### Crystals of four elements: band gap, formation energy and volume per atom

Calculated with rSCAN in VASP, the band gap, formation energy and volume per atom of 10 crystals of four elements are collected in the table below. The column of mean atomic mass needs no calculation, since it follows from the formula.

```
crystal,band gap (eV),formation energy (eV/atom),mean atomic mass (u),volume per atom (Å³)
MgTaVO6 (Cm),2.70,-2.8875,39.13,11.59
Hf2GeSnO8 (Cmm2),3.22,-2.8440,56.36,11.52
BaAl2SnO6 (P4/mmm),0.00,-2.5195,40.60,10.58
Ti2SnPbO6 (R-3),2.07,-2.3355,51.76,15.48
Li2BiSbO6 (R3),2.17,-1.6230,44.06,11.81
CsSnI2Br (P4/mmm),0.49,-1.2443,117.06,45.81
NaLi2LaBi2 (P-3m1),0.46,-0.8500,98.96,26.18
Al4SbAsN2 (P-42m),0.00,-0.5870,41.58,16.55
AlGaBiP (Pmm2),0.00,-0.1943,84.16,25.76
AlBSbAs (P3m1),0.00,0.2910,58.62,21.03
```

Of the entries, 4 contain aluminium, and their mean band gap is 0.00 eV, compared with 1.85 eV for the remaining crystals. The band gap and the formation energy tend to move in opposite directions: crystals with a larger band gap mostly show a lower formation energy. An exception is CsSnI2Br against BaAl2SnO6: CsSnI2Br has the larger band gap of the two (0.49 eV against 0.00 eV), yet its formation energy of -1.2443 eV/atom is higher than that of BaAl2SnO6 (-2.5195 eV/atom).